The table lists the band gaps of 10 crystals that contain magnesium, calculated with optB86b-vdW in VASP. All structures had previously been relaxed with PBEsol. The column for mean atomic mass is derived from the formula of each crystal and involves no calculation.

```
crystal            band gap (eV)  mean atomic mass (u)
MgPbBi2 (P4/mmm)            0.00                 162.4
MgAu (CsCl type)            0.00                 110.6
Li2MgTl (Heusler)           0.00                  60.6
MgCd2S3 (P3m1)              1.55                  57.6
MgMnGe (P4/nmm)             0.00                  50.6
Mg2SnO4 (P-3m1)             2.10                  33.0
Mg5Cd2O7 (C2/m)             1.72                  32.7
Mg2SiSnN4 (Pc)              2.29                  31.4
KLuMgH6 (P3m1)              1.57                  27.2
Mg2TiO4 (P-3m1)             4.44                  22.9
```

Of the crystals listed, 3 contain oxygen. Their mean band gap is 2.75 eV, while the others average 0.77 eV. The band gap mostly decreases as the mean atomic mass increases, with some exceptions. Mg2SnO4 is an exception to this: its mean atomic mass is higher than that of KLuMgH6 (33.0 u against 27.2 u), yet its band gap is larger (2.10 eV against 1.57 eV).